We calculated the band gaps of 8 crystals that contain silver with LDA, using CP2K, and the results are collected in the following table. Structural relaxation had been carried out beforehand using HSE06. The mean atomic mass is not a calculated quantity but follows directly from the chemical formula. Compared with measured band gaps, those obtained with LDA are generally too small.

```
crystal        structure  mean atomic mass (u)  band gap (eV)
LaAgO2              R-3m                  69.7            2.8
AlAgS2              P3m1                  49.7            1.5
Al3AgAsPTe2   I2_12_12_1                  68.7            0.7
AgGaS2              P3m1                  60.4            0.6
Al3AgP2Te2         P-4m2                  63.2            0.5
CdAg2GeSe2S2        Fmm2                  77.9            0.0
Ag2HgGeSe2S2        Fmm2                  88.9            0.0
ZnAg2GeSe2S2        Fmm2                  72.0            0.0
```

Crystals with a larger band gap tend to have a lower mean atomic mass. One departure from the trend involves LaAgO2 and AgGaS2: LaAgO2 has the larger band gap of the two (2.8 eV versus 0.6 eV) but the higher mean atomic mass (69.7 u versus 60.4 u). Separating the 3 crystals that contain germanium from the others gives mean values of the band gap of 0.0 eV and 1.2 eV, respectively.